This memo collects calculated elastic constant C11 and shear modulus for 11 crystals that contain cobalt. The calculations were run with PBEsol in SIESTA.

```
crystal                C11 (GPa)  shear modulus (GPa)
TaCo2Rh (P4/mmm)          430.65                  154
TiAlFeCo (F-43m)          399.36                  141
VCoSi (half-Heusler)      355.48                  118
TiInFeCo (F-43m)          308.05                   96
CoGe (P2_13)              305.64                   92
CoSi2 (fluorite)          257.36                   73
TiAlCoCu (P4mm)           227.83                   71
HfCoSi (half-Heusler)     268.40                   51
CoPdSeO (R3m)             155.83                   35
CoGe (CsCl type)          217.12                   34
ZnCoSeO (P3m1)            101.37                   15
```

At the upper end of the elastic constant C11 values is TaCo2Rh, with 430.65 GPa. At the lower end is ZnCoSeO, with 101.37 GPa. In most cases, a higher elastic constant C11 goes together with a higher shear modulus. One exception: HfCoSi has a higher elastic constant C11 than CoSi2 (268.40 GPa against 257.36 GPa), while the shear modulus of HfCoSi is lower (51 GPa against 73 GPa).